We worked through 8 crystals that contain niobium in VASP, computing the mean nearest-neighbour distance, density and effective electron mass of each with PBEsol, and the results went into the table below.

```
crystal               mean nearest-neighbour distance (Å)  density (g/cm³)  electron mass (mₑ)
BaLiTiNbO6 (F-43m)                                  2.130            5.147                0.47
K3TaNb2O9 (P4mm)                                    2.111            5.453                0.40
Sr5Ta2Nb2O15 (P-3m1)                                2.052            6.436                0.70
NbNO (P2_1/c)                                       2.004            6.455                0.96
TaNbAg2O6 (C2)                                      1.982            6.060                0.74
LaScTaNbO8 (Cm)                                     1.976            6.110                1.69
SrHfNb2O8 (Cm)                                      1.959            6.038                1.48
TiNbAlO6 (P4_2nm)                                   1.923            4.731                1.24
```

The highest density in the table belonged to NbNO (6.455 g/cm³), and the lowest density belonged to TiNbAlO6 (4.731 g/cm³). The effective electron masses and densities in the table did not line up in any clear way.